### Calculated Debye temperature and mean nearest-neighbour distance for crystals that contain indium

Each row gives Debye temperature and mean nearest-neighbour distance for one of 14 crystals that contain indium. The numbers were calculated with MACE-MPA-0, using MACE 0.3.16.

```
crystal             elastic Debye temperature (K)  mean nearest-neighbour distance (Å)
Y2ScIn2N5 (Immm)                            551.4                                 2.34
AlInP6O18 (P1)                              538.8                                 1.56
ScGa4In3O12 (C2/m)                          500.1                                 2.01
GaInN2 (P3m1)                               430.7                                 2.01
Y5In3O12 (P1)                               430.3                                 2.21
Al2Ga3InP6 (P3m1)                           397.7                                 2.39
AlInP2 (R3m)                                373.2                                 2.43
ScInBi2O6 (R-3)                             350.6                                 2.20
GaInAg2O4 (C2/m)                            338.3                                 2.08
Eu2Al3In (R-3m)                             310.2                                 3.08
GaIn5As4N2 (P1)                             249.9                                 2.28
InBSb2 (R3m)                                176.3                                 2.44
InTe (Pnnm)                                 133.1                                 2.87
In2CdGeBi4 (I-42m)                          107.4                                 2.85
```

- The mean nearest-neighbour distance and the Debye temperature tend to move in opposite directions.
- Compare Y2ScIn2N5 (mean nearest-neighbour distance 2.34 Å, Debye temperature 551.4 K) with GaInAg2O4 (mean nearest-neighbour distance 2.08 Å, Debye temperature 338.3 K). Here the crystal with the larger mean nearest-neighbour distance has the higher Debye temperature.
- Likewise, AlInP2 and GaIn5As4N2 do not follow the tendency. The mean nearest-neighbour distance is larger for AlInP2 (2.43 Å) than for GaIn5As4N2 (2.28 Å). The Debye temperature of AlInP2 is nonetheless higher (373.2 K vs. 249.9 K).
- Of all entries, Eu2Al3In has the largest mean nearest-neighbour distance, 3.08 Å. AlInP6O18 has the smallest one, 1.56 Å.